The table below collects the surface energy and mean nearest-neighbour distance for 9 films with (10-11) faces. Every value comes from a PBE calculation carried out in VASP.

```
crystal          crystal structure    film  surface energy (J/m²)  mean nearest-neighbour distance (Å)
Bi(10-11)                     R-3m  11.3 Å                  0.272                               3.1239
GeSb2Te4(10-11)               R-3m   3.7 Å                  0.298                               2.9171
Te(10-11)                   P3_121   8.4 Å                  0.465                               2.7454
Mg(10-11)                     R-3m  11.0 Å                  0.598                               3.1395
Ni3S2(10-11)                   R32   4.1 Å                  0.722                               2.2121
Al3Cu2(10-11)                 R-3m   4.9 Å                  1.059                               2.4746
AlCo(10-11)                   R-3m   9.3 Å                  1.148                               2.4287
MgAl2C2(10-11)               P-3m1   5.2 Å                  1.434                               2.0726
Al2O3(10-11)                  R-3c   7.9 Å                  1.974                               1.7825
```

Looking at the surface energy and the mean nearest-neighbour distance side by side, one tends to fall as the other rises: a higher surface energy mostly comes with a smaller mean nearest-neighbour distance. One departure from this trend is Mg(10-11): its surface energy of 0.598 J/m² is higher than that of GeSb2Te4(10-11) (0.298 J/m²), yet its mean nearest-neighbour distance, 3.1395 Å, is larger than the 2.9171 Å of GeSb2Te4(10-11). The mean surface energy is 1.404 J/m² among the 4 crystals that contain aluminium and 0.471 J/m² among the rest. The surface energy ranges from 0.272 J/m² for Bi(10-11) up to 1.974 J/m² for Al2O3(10-11).